**Minimum direct gaps of crystals of space group I-4m2**

The table lists the calculated minimum direct gaps of 9 crystals of space group I-4m2, obtained with HSE06 in VASP. The crystal structures were relaxed beforehand with r2SCAN. The mean atomic mass follows directly from the composition and is not a result of the calculations.

```
crystal     minimum direct gap (eV)  mean atomic mass (u)
Zn5Te4Se                       2.04                 91.63
AlGa2Sb3                       1.08                 88.62
Mg5TeSe4                       2.96                 56.50
LuNbSiGeO8                     4.73                 41.38
B7P2N5                         2.01                 14.83
Ga3AsP2                        2.21                 57.67
LuTaSiGeO8                     5.32                 48.72
B7As2N5                        1.19                 21.11
AlGa4N5                        3.46                 37.59
```

The largest minimum direct gap, 5.32 eV, belongs to LuTaSiGeO8, the smallest, 1.08 eV, to AlGa2Sb3. Minimum direct gap and mean atomic mass are not clearly related in these crystals. The minimum direct gap of Zn5Te4Se (2.04 eV) is close to that of B7P2N5 (2.01 eV), while the mean atomic mass is 91.63 u and 14.83 u respectively.